Calculated minimum direct gaps of crystals that contain cadmium

This table gives calculated minimum direct gaps for 18 crystals that contain cadmium. The method is mBJ, and the program is VASP. The geometries are those obtained by relaxing each crystal with LDA. Mean atomic masses are given by the formula of each crystal and are not results of the calculations.

| crystal | mean atomic mass (u) | minimum direct gap (eV) |
|---|---|---|
| CdHg2Te3 (C222) | 149.40 | 0.630 |
| CdHg2Se3 (C222) | 125.08 | 0.685 |
| ZnCdTe2 (P-4m2) | 108.25 | 2.234 |
| CdSe (zinc blende) | 95.69 | 2.010 |
| Cs2Cd3SN2 (P6/mmm) | 82.89 | 0.978 |
| Cd8Se3S5 (Pm) | 81.03 | 2.335 |
| Cd3SeS2 (P3m1) | 80.05 | 2.236 |
| Zn4CdSe5 (I-4m2) | 76.88 | 2.663 |
| MgZn3Cd2Se6 (P31m) | 76.59 | 2.659 |
| ZnCdSeS (R3m) | 72.21 | 2.729 |
| ZnCd3S4 (P3m1) | 66.36 | 2.889 |
| CdZnS2 (P-4m2) | 60.48 | 3.128 |
| Zn4CdS5 (I-4m2) | 53.42 | 3.456 |
| MgCdS2 (P3m1) | 50.21 | 3.515 |
| Mg3Cd5O8 (Pm) | 47.68 | 1.932 |
| Mg4CdHgO6 (P2/m) | 42.18 | 2.741 |
| MgZn2CdO4 (P3m1) | 41.43 | 2.254 |
| Mg4ZnCdO6 (P2/m) | 30.92 | 4.666 |

- There is a tendency for the minimum direct gap to be smaller in crystals whose mean atomic mass is higher.
- Compare Zn4CdSe5 with Mg3Cd5O8: a higher mean atomic mass for Zn4CdSe5 (76.88 u against 47.68 u) comes with a larger minimum direct gap (2.663 eV against 1.932 eV).
- Mg4ZnCdO6 has the largest minimum direct gap in the table, 4.666 eV, and CdHg2Te3 has the smallest, at 0.630 eV.
- Averaged over the 3 crystals that contain mercury, the minimum direct gap is 1.352 eV. For the remaining crystals it is 2.646 eV.